For 9 sheets that contain selenium, the table gives the ionisation energy, electron affinity and band gap calculated with MS2 in VASP 6.6.1. The crystal structures had been relaxed with PBE+D3(BJ) before these calculations.

```
crystal            form  ionisation energy (eV)  electron affinity (eV)  band gap (eV)
MoSeS          2 layers                   4.780                     3.7           1.03
MoSe2          4 layers                   5.132                     4.2           0.97
BiSbTe2Se  single layer                   5.160                     4.4           0.79
WMoSe2S2   single layer                   5.575                     4.0           1.61
ZrHfSe4        2 layers                   5.716                     5.2           0.51
ZrSe2          4 layers                   5.755                     5.3           0.43
ZnPbSe2        2 layers                   5.806                     4.6           1.18
GeSn2Se6       2 layers                   6.002                     5.4           0.61
SnSe2          4 layers                   6.065                     5.2           0.85
```

Ionisation energy ranges from 4.780 eV for MoSeS to 6.065 eV for SnSe2. Crystals with a larger electron affinity mostly have a higher ionisation energy as well.

ZrHfSe4 and ZnPbSe2 go against this tendency. The electron affinity of ZrHfSe4 is larger (5.2 eV against 4.6 eV), but its ionisation energy is lower (5.716 eV against 5.806 eV). Ionisation energy averages 5.162 eV among the 3 crystals that contain molybdenum and 5.751 eV among the others.